This entry lists 8 crystals of two elements together with their phonon-limited resistivity at 300 K and basal-plane Drude plasma energy, which I obtained from PBEsol calculations in the unnamed code.

| crystal | structure | resistivity from phonons at 300 K (μΩ cm) | basal-plane Drude plasma energy (eV) |
|---|---|---|---|
| Ag3Au | I4/mmm | 2 | 8.3 |
| AlCu5 | P-62m | 4 | 7.5 |
| In2Rh | I4/mcm | 13 | 7.3 |
| PtTe | NiAs type | 24 | 6.5 |
| RhO2 | rutile | 10 | 3.9 |
| VP | NiAs type | 31 | 2.9 |
| TiAl | I4_1/amd | 28 | 2.6 |
| Ti3N2 | R-3m | 52 | 2.3 |

Of all entries, Ti3N2 comes out with the highest phonon-limited resistivity at 300 K (52 μΩ cm), while Ag3Au has the lowest (2 μΩ cm). On the whole, the phonon-limited resistivity at 300 K is lower where the basal-plane Drude plasma energy is higher. In2Rh does not fit this: its basal-plane Drude plasma energy is higher than that of RhO2 (7.3 eV against 3.9 eV), yet its phonon-limited resistivity at 300 K is higher (13 μΩ cm against 10 μΩ cm).